The rows hold 10 crystals that contain lead. Their density and volume per atom are calculated values, obtained with PBE+D4 in the unnamed plane-wave code. Mean atomic mass comes from the formula alone, not from the calculations.

```
crystal         structure  mean atomic mass (u)  density (g/cm³)  volume per atom (Å³)
PbS                    P1                119.63            7.583                  26.2
PbTe            CsCl type                167.40            8.595                  32.3
PbS             rock salt                119.63            7.597                  26.1
PbSe                 Cmcm                143.09            8.468                  28.1
PbHNO4                 P1                 40.89            4.850                  14.0
Pd3PbC              Pm-3m                107.69           11.694                  15.3
PbS2                  R3m                 90.44            6.557                  22.9
PbTe            rock salt                167.40            8.205                  33.9
PbF2             fluorite                 81.73            7.569                  17.9
CsPbCl3  cubic perovskite                 89.29            4.059                  36.5
```

Sort the rows by mean atomic mass, and the density mostly rises along with it. One exception is PbTe (rock salt). Its mean atomic mass is higher than that of Pd3PbC, 167.40 u against 107.69 u. Yet its density is lower, 8.205 g/cm³ against 11.694 g/cm³. Why is PbTe (rock salt) the less dense one? Its atoms occupy more volume, 33.9 Å³ against 15.3 Å³ for Pd3PbC. That outweighs their greater mass, since density is mass over volume. The density of Pd3PbC is the highest here, at 11.694 g/cm³. That of CsPbCl3 is the lowest, at 4.059 g/cm³.